A computational survey of volume per atom, density and formation energy in crystals that contain tin

For 9 crystals that contain tin, the volume per atom, density and formation energy given below were computed with VASP at the rev-vdW-DF2 level.

```
crystal	volume per atom (Å³)	density (g/cm³)	formation energy (eV/atom)
CoSnH3 (Cmcm)	10.47	5.7	0.1999
In4SnC2 (R3m)	21.77	6.6	0.7240
Ge3SnSe3S (R3m)	23.42	5.4	-0.3226
Ge3Sn2Pb4C3 (P3m1)	23.61	7.7	0.8067
TiSn3Se5S3 (P3m1)	24.06	5.1	-0.5885
CdSn3S4 (P4mm)	24.82	5.0	-0.4121
Sn4Se7S (P3m1)	25.85	5.7	-0.3571
Cd4SnTe4S (R3m)	27.23	6.8	-0.3356
Sc2SnTe4 (R3m)	30.45	5.6	-0.9193
```

The data indicate an inverse tendency: where the volume per atom is larger, the formation energy is mostly lower. This tendency is not without exceptions. Although Cd4SnTe4S has the larger volume per atom (27.23 Å³ against 24.06 Å³ for TiSn3Se5S3), its formation energy of -0.3356 eV/atom is higher than that of TiSn3Se5S3, -0.5885 eV/atom. For the 5 entries that contain sulfur, the mean formation energy amounts to -0.4032 eV/atom, as against 0.2028 eV/atom for the rest.